In the following table I have gathered the gap between filled and empty levels and maximum shift of a host atom of 8 point defects in crystals that contain sulfur, which were obtained from r2SCAN calculations carried out in the unnamed code.

| crystal | crystal structure | defect | gap between filled and empty levels (eV) | max. shift of a host atom (Å) |
|---|---|---|---|---|
| Ge4Te3S | Cm | F interstitial, cell of 33 atoms | 0.000 | 0.47 |
| Zn3Hg3Te2Se3S | P31m | Hg interstitial, cell of 37 atoms | 0.285 | 0.71 |
| ZnCd5S6 | P3m1 | S vacancy (site 3 of 6), cell of 47 atoms | 1.530 | 0.47 |
| Y2CS | R-3m | Cu interstitial, cell of 29 atoms | 0.000 | 0.23 |
| ZnS | zinc blende | S vacancy, cell of 31 atoms | 2.561 | 0.31 |
| Cu2AgAsS4 | I-42m | H interstitial, cell of 41 atoms | 0.000 | 0.82 |
| CuIrGeS4 | Imma | Ge vacancy, cell of 27 atoms | 0.000 | 0.15 |
| ZrHfTeS3 | – | Te-on-S antisite (site 2 of 3), sheet, cell of 36 atoms | 0.212 | 0.08 |

A mean gap between filled and empty levels of 1.459 eV is found for the 3 crystals that contain zinc, against 0.042 eV for all the others. There is no clear link between the gap between filled and empty levels and the maximum shift of a host atom in the data collected here.